Listed are 7 crystals of space group P-3m1 that contain fluorine with their lattice parameter c and density, all calculated with PET-OMat-S as implemented in UPET.

```json
[
  {"crystal": "Na2VF6", "c (Å)": 4.4929, "density (g/cm³)": 2.988},
  {"crystal": "Ga2FeF9", "c (Å)": 6.6757, "density (g/cm³)": 3.544},
  {"crystal": "Rb2TiF6", "c (Å)": 4.9486, "density (g/cm³)": 3.561},
  {"crystal": "Rb2ZrF6", "c (Å)": 4.9468, "density (g/cm³)": 3.740},
  {"crystal": "Rb2SnF6", "c (Å)": 4.9647, "density (g/cm³)": 4.080},
  {"crystal": "Rb2HfF6", "c (Å)": 4.9510, "density (g/cm³)": 4.649},
  {"crystal": "Rb2PtF6", "c (Å)": 4.9444, "density (g/cm³)": 5.034}
]
```

Sorting by lattice parameter c does not bring the densities into any clear order. The lattice parameter c does not change in one direction through Rb2TiF6 4.9486 Å, Rb2ZrF6 4.9468 Å, Rb2HfF6 4.9510 Å, although only a single element descends its group.

With lattice parameters c of 4.9468 Å and 4.9444 Å, Rb2ZrF6 and Rb2PtF6 are almost alike in lattice parameter c, yet their densities differ clearly: 3.740 g/cm³ against 5.034 g/cm³. Ga2FeF9 has the largest lattice parameter c in the table (6.6757 Å), and Na2VF6 has the smallest lattice parameter c (4.4929 Å).